Sheets that contain tellurium: layer spacing and mean nearest-neighbour distance

The table lists 10 sheets that contain tellurium with their layer spacing and mean nearest-neighbour distance. I calculated all values with PBE+D3(BJ) in GPAW 26.7.0.

| crystal | form | layer spacing (Å) | mean nearest-neighbour distance (Å) |
|---|---|---|---|
| PtTeS | 4 layers | 4.777 | 2.54 |
| Ni2TeSe | 2 layers | 5.426 | 2.40 |
| Zr2TeSe3 | 2 layers | 6.255 | 2.71 |
| BeSiTeC | 3 layers | 6.269 | 2.02 |
| MoTeS | parallel, Te over a hollow | 6.358 | 2.52 |
| PtTe | 3 layers | 6.537 | 2.60 |
| ZrTe5 | 3 layers | 7.163 | 2.89 |
| TiTe2 | parallel, Te over Te | 7.287 | 2.75 |
| ZnPbTe2 | 3 layers | 8.388 | 2.76 |
| InBiTeSe2 | 2 layers | 9.508 | 2.88 |

I see a tendency for a larger mean nearest-neighbour distance to go with a larger layer spacing. It is not without exceptions. Compare PtTeS with BeSiTeC: PtTeS has the larger mean nearest-neighbour distance (2.54 Å versus 2.02 Å), but a layer spacing (4.777 Å) that is smaller than that of BeSiTeC (6.269 Å). The largest mean nearest-neighbour distance in the table belongs to ZrTe5, at 2.89 Å, and the smallest to BeSiTeC, at 2.02 Å.